## Calculated electron affinity, ionisation energy and band gap across films with (11-20) faces

Below are 13 films with (11-20) faces. For each one the table gives the electron affinity, ionisation energy and band gap, as calculated with PBE in Quantum ESPRESSO.

```
crystal,crystal structure,film,electron affinity (eV),ionisation energy (eV),band gap (eV)
LiAlO2(11-20),R-3m,8.5 Å,2.35,5.9,3.53
ZnCdSe2(11-20),P3m1,6.3 Å,3.97,5.8,1.88
AlInCdO4(11-20),R3m,5.0 Å,4.71,5.6,0.89
ZnCdTe2(11-20),P3m1,6.7 Å,3.59,5.5,1.88
ZnSiN2(11-20),R3m,9.2 Å,4.26,5.4,1.16
GaInN2(11-20),R3m,10.2 Å,4.65,5.3,0.64
HgCdTe2(11-20),R3m,7.1 Å,4.14,5.1,0.99
GaInAsN(11-20),P3m1,5.7 Å,4.70,5.1,0.43
AgInTe2(11-20),R3m,7.0 Å,4.48,5.0,0.55
Y2SeO2(11-20),P-3m1,3.8 Å,2.58,4.9,2.33
InCuTe2(11-20),P3m1,6.6 Å,4.31,4.8,0.47
Cd2Si2BiAs3(11-20),–,"8 Å, Bi at the surface",4.15,4.4,0.24
Li2Zn2AsP(11-20),R3m,4.1 Å,2.62,4.1,1.53
```

For electron affinity, the extremes are AlInCdO4(11-20) (4.71 eV), with the largest value, and LiAlO2(11-20) (2.35 eV), with the smallest value. There is a general tendency for the electron affinity to be smaller in crystals whose band gap is larger. Exceptions exist. Take AlInCdO4(11-20): its band gap, 0.89 eV, is larger than that of Cd2Si2BiAs3(11-20), 0.24 eV. Yet its electron affinity, 4.71 eV, is larger than that of Cd2Si2BiAs3(11-20), 4.15 eV. A mean electron affinity of 4.57 eV applies to the 5 crystals that contain indium, against 3.46 eV for all other entries.